# Table of band gap and density for crystals that contain aluminium

For 6 crystals that contain aluminium, the table lists band gap and density as calculated at the PBE level in VASP 6.6.1. Note on the table: the mean atomic mass is taken from the formula and is not a calculated quantity.

```
crystal    structure  band gap (eV)  mean atomic mass (u)  density (g/cm³)
Al5Ni3Pt2     P4/mmm            0.0                  70.1             8.84
YBe2Al2Au     P4/mmm            0.0                  59.6             5.46
Al2InN3        P-62m            0.0                  35.1             5.35
Y2AlN3          P321            1.7                  41.1             4.73
Al3S4I            I4            2.1                  42.0             2.92
Al3BP4          Pmm2            1.0                  27.0             2.44
```

Where the density is higher, the band gap tends to be smaller. The tendency does not hold for Y2AlN3 and Al3BP4. Although Y2AlN3 has the higher density, 4.73 g/cm³ compared with 2.44 g/cm³, its band gap of 1.7 eV is larger than the 1.0 eV of Al3BP4.